### Ionisation energy and band gap for films that contain silicon

For 6 films that contain silicon, the table reports ionisation energy and band gap. All entries come from vdW-DF-C09 calculations run in SIESTA. Prior to these calculations, PBEsol was used to relax the structures.

| crystal | crystal structure | film | ionisation energy (eV) | band gap (eV) |
|---|---|---|---|---|
| Mg2Si2SO5(100) | – | 12 Å, S at the surface | 5.9 | 2.52 |
| Si3N4(0001) | P6_3/m | 7.3 Å | 5.8 | 1.80 |
| Mg2Si2SeO5(100) | – | 12 Å, Se at the surface | 4.2 | 0.83 |
| ZnSiBiAs(11-20) | R3m | 8.3 Å | 4.6 | 0.27 |
| SiGeO4(001) | P2_1 | 21.1 Å | 8.0 | 2.88 |
| MgSiO3(100) | – | 12 Å, O at the surface | 7.8 | 4.53 |

At 8.0 eV, the ionisation energy of SiGeO4(001) is the highest listed. Mg2Si2SeO5(100) sits at the other end with 4.2 eV. In general, a higher ionisation energy goes with a larger band gap in this table. For ZnSiBiAs(11-20) (ionisation energy 4.6 eV, band gap 0.27 eV) and Mg2Si2SeO5(100) (ionisation energy 4.2 eV, band gap 0.83 eV), the tendency fails: the higher ionisation energy belongs to ZnSiBiAs(11-20), yet its band gap is smaller.